Using MACE 0.3.16 with MACE-MPA-0, I calculated the Debye temperature, mean nearest-neighbour distance and elastic constant C11 of 15 crystals that contain strontium, and these are the values.

| crystal | structure | elastic Debye temperature (K) | mean nearest-neighbour distance (Å) | C11 (GPa) |
|---|---|---|---|---|
| SrMgO2 | P4/mmm | 556.8 | 2.4315 | 188.81 |
| Sr3SO2 | P-3m1 | 357.6 | 2.7108 | 112.96 |
| Sr3HfSn2O9 | P4/mmm | 508.0 | 2.2226 | 291.60 |
| Sr2NbSnO6 | P4/m | 479.6 | 2.1757 | 198.45 |
| SrLi2MgAsPO8 | P3 | 517.6 | 1.7923 | 151.59 |
| Sr2HfTaO6 | P4/mmm | 445.0 | 2.2066 | 261.05 |
| SrNb2SnO6 | P4/mmm | 411.6 | 2.2077 | 326.74 |
| SrCaCu2O4 | P4/mmm | 496.2 | 2.1128 | 250.17 |
| Sr3PN | Pm-3m | 275.6 | 2.7494 | 77.57 |
| Ba2SrHf3O9 | P4/mmm | 474.6 | 2.2562 | 311.42 |
| SrAs2O6 | P-31m | 486.1 | 1.9445 | 260.12 |
| SrPbSe2 | R-3m | 211.1 | 3.1357 | 71.44 |
| Sr2TaAlO6 | P4/mmm | 565.2 | 2.1070 | 330.04 |
| Sr2VAsO6 | P4/mmm | 542.4 | 2.1186 | 218.78 |
| Sr2TiRuS6 | I4/m | 328.7 | 2.5265 | 126.38 |

Of all entries, SrPbSe2 shows the largest mean nearest-neighbour distance, at 3.1357 Å, while the smallest mean nearest-neighbour distance belongs to SrLi2MgAsPO8, at 1.7923 Å. As a tendency, the crystals whose Debye temperature is higher have a smaller mean nearest-neighbour distance. One exception is SrMgO2: its Debye temperature is higher than that of Sr2NbSnO6 (556.8 K against 479.6 K), yet its mean nearest-neighbour distance is larger (2.4315 Å against 2.1757 Å).